Calculated surface energy, density of states near the Fermi level and mean nearest-neighbour distance of films that contain platinum

For 13 films that contain platinum, the surface energy, density of states near the Fermi level and mean nearest-neighbour distance were calculated with PBEsol, using the unnamed code. The results are given in the table below.

| crystal | crystal structure | film | surface energy (J/m²) | DOS within 0.2 eV of the Fermi level (states/eV per atom) | mean nearest-neighbour distance (Å) |
|---|---|---|---|---|---|
| PdPt2(110) | I4/mmm | 9.8 Å | 2.1 | 1.803 | 2.7194 |
| MgPd2Pt5(100) | I4/mmm | 9.7 Å | 2.2 | 1.182 | 2.7028 |
| NbPt8(001) | I4/mmm | 7.8 Å | 2.5 | 1.062 | 2.6854 |
| AgAu2Pt3(010) | Amm2 | 6.9 Å | 1.7 | 0.701 | 2.6531 |
| PtRh(10-10) | R-3m | 3.9 Å | 2.4 | 1.921 | 2.6226 |
| ZnCuAgPt(110) | Pmm2 | 4.5 Å | 1.3 | 0.387 | 2.5905 |
| HfPtSi2(010) | Pmn2_1 | 11.4 Å | 2.0 | 0.369 | 2.4946 |
| Al2NiPt(100) | I4/mmm | 10.4 Å | 1.5 | 0.408 | 2.4920 |
| Al3Pt2(10-10) | P-3m1 | 10.9 Å | 2.1 | 0.286 | 2.4791 |
| Al2Pt(311) | antifluorite | 7.1 Å | 1.9 | 0.535 | 2.4660 |
| PtIrSi2(001) | P2_1/m | 18.1 Å | 2.2 | 0.230 | 2.3960 |
| NiPtGe(100) | Pmmn | 5.6 Å | 1.5 | 0.578 | 2.3459 |
| Ni2Pd3PtSi3(010) | Amm2 | 10.6 Å | 2.1 | 0.319 | 2.3330 |

On the whole, a larger mean nearest-neighbour distance goes together with a higher density of states near the Fermi level in this table. An exception is found in HfPtSi2(010) and NiPtGe(100): although the mean nearest-neighbour distance of HfPtSi2(010) is larger (2.4946 Å against 2.3459 Å), its density of states near the Fermi level is lower than that of NiPtGe(100) (0.369 states/eV per atom against 0.578 states/eV per atom). Among these crystals, the mean nearest-neighbour distance of PdPt2(110) is the largest, at 2.7194 Å. That of Ni2Pd3PtSi3(010) is the smallest, at 2.3330 Å.